The table lists the minimum direct gaps of 11 crystals that contain silicon, calculated with G0W0@PBEsol in VASP. Before these calculations, all structures had been relaxed with PBEsol. Unlike the other columns, the mean atomic mass comes directly from the formula, not from the calculations.

\begin{tabular}{lrr}
\hline
crystal & mean atomic mass (u) & minimum direct gap (eV) \\
\hline
SiO2 (Fd-3m) & 20 & 8.6 \\
Si3GeO8 (C2/m) & 24 & 6.6 \\
BaSiO3 (Amm2) & 43 & 5.6 \\
SiSe2 (P3\_121) & 62 & 2.4 \\
Si3C5 (P-43m) & 18 & 2.2 \\
TiPdSi (half-Heusler) & 61 & 2.0 \\
HfSi5C6 (P3m1) & 33 & 1.8 \\
VCoSi (half-Heusler) & 46 & 1.7 \\
SiGe2 (C2/m) & 58 & 1.5 \\
Si5Sn3 (P-43m) & 62 & 0.9 \\
OsSi (P2\_13) & 109 & 0.9 \\
\hline
\end{tabular}

Averaged over the 3 crystals that contain oxygen, the minimum direct gap is 6.9 eV, compared with 1.7 eV for the rest. As a tendency, minimum direct gap and mean atomic mass move in opposite directions across these crystals. Against this tendency, SiSe2 combines a larger minimum direct gap than VCoSi (2.4 eV against 1.7 eV) with a mean atomic mass that is higher (62 u against 46 u).